### Calculated volume per atom, density and formation energy of crystals that contain germanium

For each of 19 crystals that contain germanium, we calculated the volume per atom, density and formation energy with rev-vdW-DF2, using Quantum ESPRESSO, and the results are collected in the table below.

```
crystal             volume per atom (Å³)  density (g/cm³)  formation energy (eV/atom)
GeF2 (P2_12_12_1)                   15.8            3.880                     -2.1468
GeSnSeS (P2_1/m)                    24.2            5.190                     -0.4297
ScGaGe2Te5 (R3m)                    28.2            5.875                     -0.4240
ScGe2SbTe5 (P3m1)                   29.1            6.013                     -0.4175
Ge2Sb2S5 (P-3m1)                    22.4            4.530                     -0.3497
GeBi3SbSe7 (P3m1)                   27.4            6.928                     -0.3452
Ge2Sn3Se5S5 (P3m1)                  23.2            5.035                     -0.3091
GeSeS (P2_1/c)                      25.9            3.921                     -0.2979
Sc4GeC2 (R3m)                       18.5            3.547                     -0.2918
GeBi4Te7 (P-3m1)                    33.3            7.478                     -0.2057
GeSb4Se4 (P-3m1)                    27.1            5.951                     -0.1966
GeBiSb3Te7 (P3m1)                   32.1            6.648                     -0.1427
GeSnSb4Te8 (P2/m)                   32.1            6.282                     -0.1421
GaGe3BiTe6 (R3m)                    28.7            6.628                     -0.1335
GeSb4Te7 (P-3m1)                    31.6            6.371                     -0.1218
AuGe2SbTe5 (P3m1)                   27.7            7.330                     -0.0455
GeTeSe (P-3m1)                      24.9            6.216                     -0.0188
CdGeTe2 (I4/mcm)                    28.0            6.523                      0.0065
Si4Ge4PbC (R3m)                     20.9            4.939                      0.3881
```

- At one end of the range is GeBi4Te7, whose density is highest in the table at 7.478 g/cm³, and at the other end is Sc4GeC2, whose density is lowest, at 3.547 g/cm³.
- As a rule, though not without exceptions, the crystals whose density is higher also have a larger volume per atom.
- Not every pair follows this pattern. Compare AuGe2SbTe5 and GeSnSb4Te8: AuGe2SbTe5 has the higher density, 7.330 g/cm³ to 6.282 g/cm³, and still its volume per atom, 27.7 Å³, is smaller than the 32.1 Å³ of GeSnSb4Te8.
- It is useful to remember that density equals the mean atomic mass divided by the volume per atom. If the mass is given in u and the volume in Å³, the ratio times 1.6605 is the density in g/cm³.